The table collects PW91 results from Quantum ESPRESSO for the density and Fermi velocity of 8 crystals that contain copper. We take the mean atomic mass from the formula, so it does not depend on the calculations.

```
crystal	structure	density (g/cm³)	mean atomic mass (u)	mean Fermi velocity (×10⁵ m/s)
InCu	CsCl type	8.32	89	11.3
CuSn	NiAs type	7.83	91	11.0
MgCuSn	half-Heusler	5.64	69	9.7
AlCu	NiAs type	4.83	45	9.5
CuBi	NiAs type	10.33	136	8.6
LaCu2	P6/mmm	7.07	89	5.3
CuPt3	Pmmm	18.16	162	2.7
NbCu	NiAs type	7.80	78	2.6
```

The Fermi velocity ranges from 2.6 ×10⁵ m/s for NbCu to 11.3 ×10⁵ m/s for InCu. We find no clear connection between the mean atomic mass and the Fermi velocity of these crystals.